We look at 7 crystals that contain phosphorus. The table gives their mean nearest-neighbour distance, density and band gap. The values were calculated in VASP with TPSS. The mean atomic mass does not come from the calculations. It is found from the formula alone.

| crystal | structure | mean nearest-neighbour distance (Å) | mean atomic mass (u) | density (g/cm³) | band gap (eV) |
|---|---|---|---|---|---|
| TiP | rock salt | 2.488 | 39.4 | 4.2 | 0.000 |
| KIn2PC | P4mm | 2.522 | 62.3 | 4.0 | 0.000 |
| GaP | NiAs type | 2.578 | 50.3 | 4.9 | 0.000 |
| AlGaIn4As3P3 | Cm | 2.497 | 72.8 | 4.7 | 0.354 |
| AlPN2 | R3m | 1.831 | 21.5 | 3.4 | 0.386 |
| K2Mg2SbP | P4mm | 3.011 | 46.6 | 2.7 | 1.291 |
| Al3AsP2 | P3m1 | 2.399 | 36.3 | 2.8 | 1.677 |

Crystals with a larger band gap mostly have a lower density. Compare AlGaIn4As3P3 and KIn2PC. The band gap is larger for AlGaIn4As3P3, 0.354 eV against 0.000 eV. Still, the density of AlGaIn4As3P3 is higher, 4.7 g/cm³ against 4.0 g/cm³.